## Computed density of states near the Fermi level, maximum atomic spin moment and work function across films that contain rhodium

Here you will find 6 films that contain rhodium with their density of states near the Fermi level, maximum atomic spin moment and work function, each value calculated using PBE as implemented in Quantum ESPRESSO.

| crystal | crystal structure | film | DOS within 0.2 eV of the Fermi level (states/eV per atom) | max. spin moment of an atom (μB) | work function (eV) |
|---|---|---|---|---|---|
| Co5Rh2(0001) | – | 14 Å, Rh at the surface | 1.056 | 1.9 | 5.17 |
| Co2Rh(11-20) | CdI2 type | 6.5 Å | 1.296 | 2.0 | 4.41 |
| FeRh(110) | CsCl type | 6.4 Å | 0.791 | 3.3 | 4.81 |
| CoRh(10-10) | R-3m | 4.6 Å | 1.445 | 2.1 | 4.74 |
| AlFeRh2(110) | – | 8 Å, Fe at the surface | 0.660 | 3.3 | 4.83 |
| Ni2Rh3(100) | C2/m | 7.5 Å | 1.817 | 0.8 | 4.80 |

At 1.817 states/eV per atom, Ni2Rh3(100) tops the table in density of states near the Fermi level, while AlFeRh2(110) sits at the bottom with 0.660 states/eV per atom. Crystals with a higher density of states near the Fermi level tend to have a smaller maximum atomic spin moment, though the trend has exceptions. The trend does not hold for CoRh(10-10) compared with Co5Rh2(0001). Although CoRh(10-10) has the higher density of states near the Fermi level, 1.445 states/eV per atom against 1.056 states/eV per atom, its maximum atomic spin moment of 2.1 μB is larger than the 1.9 μB of Co5Rh2(0001).